## Calculated electron affinity, ionisation energy and band gap of films with (11-20) faces

The following table contains 7 films with (11-20) faces. For each, the electron affinity, ionisation energy and band gap were computed with r2SCAN in the unnamed code.

| crystal | crystal structure | film | electron affinity (eV) | ionisation energy (eV) | band gap (eV) |
|---|---|---|---|---|---|
| SrCaCu2P2(11-20) | P-3m1 | 6.0 Å | 3.2 | 3.93 | 0.7 |
| AlInSbAs(11-20) | P3m1 | 10.8 Å | 4.0 | 5.21 | 1.2 |
| BaHfAs2(11-20) | R-3m | 4.0 Å | 2.7 | 3.98 | 1.3 |
| InHgPSe(11-20) | R3m | 8.4 Å | 4.3 | 5.67 | 1.4 |
| Si2GeSn(11-20) | R3m | 8.3 Å, H-capped | 3.3 | 4.71 | 1.4 |
| HfCdO3(11-20) | R3c | 8.3 Å | 3.8 | 6.51 | 2.7 |
| LiSbO3(11-20) | R-3 | 7.8 Å | 4.9 | 7.61 | 2.7 |

Crystals with a higher ionisation energy tend to have a larger electron affinity as well, although the relation is not strict. The tendency does not hold for BaHfAs2(11-20) and SrCaCu2P2(11-20): with 3.98 eV the ionisation energy of BaHfAs2(11-20) is higher than the 3.93 eV of SrCaCu2P2(11-20), while the electron affinity of BaHfAs2(11-20), 2.7 eV, is smaller than that of SrCaCu2P2(11-20), 3.2 eV. The ionisation energy ranges from 3.93 eV for SrCaCu2P2(11-20) to 7.61 eV for LiSbO3(11-20).